## Calculated density of states near the Fermi level, volume per atom, formation energy and band gap of crystals that contain oxygen

r2SCAN calculations in GPAW give the density of states near the Fermi level, volume per atom, formation energy and band gap of the 6 crystals that contain oxygen listed here.

```
crystal                    DOS within 0.2 eV of the Fermi level (states/eV per atom)  volume per atom (Å³)  formation energy (eV/atom)  band gap (eV)
KRu2BiO6 (Imm2)                                                                  0.3                 12.06                      -1.234           0.00
LaFeO3 (cubic perovskite)                                                        0.3                 11.89                      -2.646           0.00
SbO2 (rutile)                                                                    0.3                 13.47                      -1.219           0.00
BiO2 (P4_2/mnm)                                                                  0.4                 15.31                      -1.002           0.00
V2O3 (R-3c)                                                                      0.5                 10.12                      -2.600           0.00
Zr2NbO6 (P-3m1)                                                                  0.7                 10.69                      -3.304           0.00
```

BiO2 has the largest volume per atom, 15.31 Å³, and V2O3 the smallest, 10.12 Å³. A higher formation energy tends to go with a larger volume per atom. One exception is V2O3. Its formation energy is higher than that of LaFeO3, -2.600 eV/atom against -2.646 eV/atom, but its volume per atom is smaller, 10.12 Å³ against 11.89 Å³.